# Calculated surface energy, ionisation energy and band gap for films with (010) faces

Using GPAW 26.7.0 with PBE, we computed the surface energy, ionisation energy and band gap of 10 films with (010) faces. The table summarizes the results.

```
crystal          crystal structure    film  surface energy (J/m²)  ionisation energy (eV)  band gap (eV)
SnPb2SeS2(010)                  Cm   4.3 Å                    0.2                    4.48            1.4
AlGaIn2As4(010)                 Cm  10.5 Å                    0.5                    5.00            0.9
InCuTe2(010)                  C2/m   4.1 Å                    0.1                    5.26            1.5
Al3As2P(010)                  Imm2   6.0 Å                    0.8                    5.41            0.5
Ta2O5(010)                    Cmmm   6.6 Å                    0.6                    5.61            1.9
Mg4Te3Se(010)                   Cm  11.3 Å                    0.3                    5.85            2.5
NaNO2(010)                    Imm2   8.2 Å                    0.3                    6.21            1.8
BaCl2(010)                    Pnma   7.1 Å                    0.2                    7.37            5.2
ZrHf3O8(010)                  Immm   6.9 Å                    0.9                    7.46            3.9
ZrGeO4(010)                   Cmmm   6.8 Å                    0.8                    7.46            1.8
```

Broadly, a larger band gap goes with a higher ionisation energy in this set. Mg4Te3Se(010) runs against this trend: its band gap is larger than that of ZrGeO4(010) (2.5 eV against 1.8 eV), yet its ionisation energy, at 5.85 eV, is lower than the 7.46 eV of ZrGeO4(010).